**Point defects in crystals that contain germanium: maximum shift of a host atom, density of states near the Fermi level, outward shift of the neighbours and defect formation energy**

Below are the maximum shift of a host atom, density of states near the Fermi level, outward shift of the neighbours and defect formation energy for 12 point defects in crystals that contain germanium. I computed every value with PBEsol in GPAW.

| crystal | crystal structure | defect | max. shift of a host atom (Å) | DOS within 0.4 eV of the Fermi level (states/eV per atom) | mean outward shift of neighbours (Å) | defect formation energy (eV) |
|---|---|---|---|---|---|---|
| ZrTiGe2 | Pmma | Ge-on-Zr antisite, cell of 32 atoms | 0.309 | 0.6 | 0.0 | 2.24 |
| TiTaSiGe | Pmm2 | Ti-on-Ta antisite, cell of 32 atoms | 0.078 | 0.5 | 0.0 | -0.63 |
| Si2GeC | P3m1 | Si-on-Ge antisite (site 1 of 2), cell of 32 atoms | 0.073 | 0.2 | 0.0 | -0.33 |
| Si5Ge2C3 | Imm2 | Ge-on-Si antisite (site 3 of 3), cell of 30 atoms | 0.082 | 0.2 | 0.1 | 0.69 |
| In2GeTe4 | – | In vacancy, sheet, cell of 27 atoms | 0.492 | 0.4 | -0.2 | 2.03 |
| HfNi2PdGe2 | P4mm | Ni-on-Ge antisite (next to 4 Hf, 4 Ni and 1 Pd), cell of 24 atoms | 0.165 | 0.8 | -0.1 | 0.67 |
| Si3Ge2C | P3m1 | C-on-Ge antisite (site 2 of 2), cell of 24 atoms | 0.329 | 0.1 | -0.3 | 0.41 |
| ScTaGe2Te2 | P4mm | Te vacancy (5-fold site), cell of 23 atoms | 0.095 | 0.4 | 0.0 | 2.32 |
| HfTa2Ge6 | C222 | Ta vacancy, cell of 35 atoms | 0.133 | 0.3 | -0.1 | 2.84 |
| TiSiGe | Fdd2 | Ge vacancy, cell of 35 atoms | 0.137 | 0.5 | 0.0 | 2.50 |
| Ge2Sn3C | P3m1 | Ge vacancy (site 2 of 2), cell of 23 atoms | 0.500 | 0.3 | -0.4 | 0.75 |
| Si2Ge5C | P3m1 | C-on-Si antisite (next to 4 Ge), cell of 32 atoms | 0.270 | 0.1 | -0.3 | 1.78 |

The Ge vacancy in Ge2Sn3C has the largest maximum shift of a host atom in the table (0.500 Å), and the Si-on-Ge antisite in Si2GeC has the smallest maximum shift of a host atom (0.073 Å). Crystals with a larger maximum shift of a host atom mostly have a smaller outward shift of the neighbours, though not in every case. The Ge-on-Zr antisite in ZrTiGe2 and the Ta vacancy in HfTa2Ge6 do not fit the trend: maximum shift of a host atom 0.309 Å against 0.133 Å, yet outward shift of the neighbours 0.0 Å against -0.1 Å, so the outward shift of the neighbours of the Ge-on-Zr antisite in ZrTiGe2 is larger. Averaged over the 3 crystals that contain tantalum, the maximum shift of a host atom is 0.102 Å. For the rest it is 0.262 Å.

All defects are neutral, and the energies are for atoms exchanged with the pure elements.